The calculations covered 6 crystals that contain arsenic. They were done in VASP with LDA. The table records the density of states near the Fermi level, formation energy and mean nearest-neighbour distance for each.

| crystal | DOS within 0.2 eV of the Fermi level (states/eV per atom) | formation energy (eV/atom) | mean nearest-neighbour distance (Å) |
|---|---|---|---|
| WAs2 (I4/mmm) | 0.6 | 0.175 | 2.64 |
| HfMoAsC (P3m1) | 0.5 | -0.385 | 2.32 |
| AlCuPbAs2 (Pmmm) | 0.4 | 0.223 | 2.59 |
| Al3Sb2As5 (R3m) | 0.3 | -0.120 | 2.52 |
| Ga2InAs2N (P3m1) | 0.1 | -0.046 | 2.24 |
| InPb2AsO6 (P4/mmm) | 0.0 | -1.447 | 2.08 |

The highest formation energy belonged to AlCuPbAs2. It came to 0.223 eV/atom. The lowest belonged to InPb2AsO6, at -1.447 eV/atom. We saw a tendency in the table. Where the mean nearest-neighbour distance was larger, the formation energy was mostly higher too. WAs2 went against this. Its mean nearest-neighbour distance was larger than that of AlCuPbAs2 (2.64 Å against 2.59 Å). Yet its formation energy was lower: 0.175 eV/atom against 0.223 eV/atom.